### Work function, density of states near the Fermi level and mean nearest-neighbour distance of films with (110) faces

For 12 films with (110) faces I have put together the work function, density of states near the Fermi level and mean nearest-neighbour distance below. None of these numbers are measured. They come from PBEsol calculations run in VASP.

| crystal | crystal structure | film | work function (eV) | DOS within 0.2 eV of the Fermi level (states/eV per atom) | mean nearest-neighbour distance (Å) |
|---|---|---|---|---|---|
| HfTiN2(110) | P4/mmm | 6.6 Å | 2.498 | 0.41 | 2.12 |
| LaYSe2(110) | – | 8 Å, Y at the surface | 3.043 | 0.61 | 2.87 |
| TiN(110) | rock salt | 8.9 Å | 3.132 | 0.39 | 2.03 |
| Ti(110) | fcc | 18.6 Å | 3.390 | 1.64 | 2.81 |
| LiAl(110) | Fd-3m | 11.2 Å | 4.081 | 0.24 | 2.71 |
| HfRu(110) | CsCl type | 11.4 Å | 4.442 | 0.59 | 2.72 |
| Fe2NiRu(110) | P4/mmm | 8.4 Å | 4.738 | 1.34 | 2.44 |
| WAs(110) | I4_1md | 4.7 Å | 4.764 | 0.59 | 2.55 |
| Al4CoPtRu2(110) | P4/mmm | 10.5 Å | 4.888 | 0.62 | 2.50 |
| AgIrRu2(110) | – | 8 Å, Ag at the surface | 4.952 | 1.23 | 2.61 |
| Al2NiPt(110) | P4/mmm | 4.2 Å | 4.960 | 0.61 | 2.48 |
| CoNiPt2(110) | Pmmm | 6.4 Å | 5.375 | 1.31 | 2.57 |

There is no clear pattern linking the density of states near the Fermi level to the mean nearest-neighbour distance in these data.